Values of band gaps for a set of crystals that contain zinc

For 10 crystals that contain zinc we calculated band gaps with PBE, using GPAW, and collected the results in the table. A note on structures. These were relaxed with PBEsol before the calculations here. Do not count the mean atomic mass among the results. You can work it out from the formula.

| crystal | structure | band gap (eV) | mean atomic mass (u) |
|---|---|---|---|
| ZnSnO3 | Pnma | 1.234 | 46 |
| Zn2TeSe | P3m1 | 0.564 | 84 |
| Zn3AsP | P-6m2 | 0.000 | 60 |
| ZnHgTeSe | Amm2 | 0.000 | 118 |
| ScZnAu | Cmcm | 0.000 | 102 |
| Mg3ZnO4 | Cm | 2.232 | 25 |
| Zn2HgTeS2 | P3m1 | 0.000 | 87 |
| Hf2ZnGeO6 | R3 | 2.345 | 59 |
| ZnS | wurtzite | 2.292 | 49 |
| ZnAlW2 | P4/mmm | 0.000 | 115 |

- Now group the crystals. Take the 3 that contain oxygen. Their band gap averages 1.937 eV. For the rest, the average is 0.408 eV.
- A rough rule holds in this set. A larger band gap tends to come with a lower mean atomic mass. Treat it as a tendency only.
- Not every pair follows the trend. For Hf2ZnGeO6 the band gap is 2.345 eV and the mean atomic mass is 59 u. For ZnSnO3 they are 1.234 eV and 46 u. So Hf2ZnGeO6 has the larger band gap, but its mean atomic mass is higher.